## Calculated elastic constant C44 and formation energy for crystals of space group P-4m2

Below are elastic constant C44 and formation energy for 10 crystals of space group P-4m2. All numbers come from PET-MAD-S 1.6+D3(BJ) calculations run in UPET.

```
crystal	C44 (GPa)	formation energy (eV/atom)
GePbC2	108.36	1.01
Ti2PdPtSiGe	80.68	-0.82
GaIn5P6	44.93	-0.37
Al2SbAs	44.52	-0.38
GaInAs2	42.84	-0.38
In3CuP2Te2	34.28	-0.34
In2SbP	32.04	-0.23
InAlSb2	29.98	-0.20
ZnHgS2	25.22	-0.65
CdHgI4	7.00	-0.76
```

Here the elastic constant C44 gives no useful hint about the formation energy. At 1.01 eV/atom, the formation energy of GePbC2 is the highest in the set, while Ti2PdPtSiGe sits at the bottom with -0.82 eV/atom.